The table below lists distance to the site's neighbours and maximum gap near the Fermi level for 17 point defects in crystals that contain nitrogen, all calculated at the r2SCAN level with VASP 6.6.1.

```
crystal     crystal structure                      defect  mean distance to neighbours (Å)  max. gap near the Fermi level (eV)
NaSi2N3                Cmc2_1                      25% Cd                            2.612                               2.516
NaNO3                    R-3c                      25% Ge                            1.719                               2.500
Sc3AlN4                  R-3m                    16.7% Cd                            2.396                               0.849
YGa2N3                   P3m1  Mn-doped, cell of 24 atoms                            2.021                               0.349
GaN                  wurtzite                    5.56% Au                            2.176                               1.001
NaCNO                     R3m                      25% Mg                            2.165                               3.966
Hf3N4                   I-43d  Sb-doped, cell of 28 atoms                            2.386                               0.452
YSc4N5                   I4/m                       20% O                            2.337                               0.806
YSc2Al2N5                 R3m   C-doped, cell of 40 atoms                            2.195                               0.504
GaAlN2                   R-3m                    6.25% Ge                            2.101                               2.278
Y3Sc2Al2N7                R3m   S-doped, cell of 42 atoms                            2.502                               0.755
B6P5N                      Cm  Si-doped, cell of 48 atoms                            1.834                               1.327
GeSn5N8                 F-43m                       5% Sb                            2.024                               0.736
ZrBN2Cl                 I-4m2   O-doped, cell of 25 atoms                            1.301                               2.756
SiGe5N8                   I-4                     12.5% S                            2.221                               0.941
Sc2InN3                I4/mmm  Ca-doped, cell of 30 atoms                            2.397                               1.164
Mg2SiGeN4                  Pc                     6.25% S                            2.206                               3.646
```

Among these crystals, NaCNO with 25% Mg has the largest maximum gap near the Fermi level (3.966 eV) and Mn-doped YGa2N3 the smallest (0.349 eV). In this table, distance to the site's neighbours and maximum gap near the Fermi level show no clear relation to each other. Averaged over the 3 crystals that contain sodium, the maximum gap near the Fermi level is 2.994 eV, compared with 1.255 eV for all others.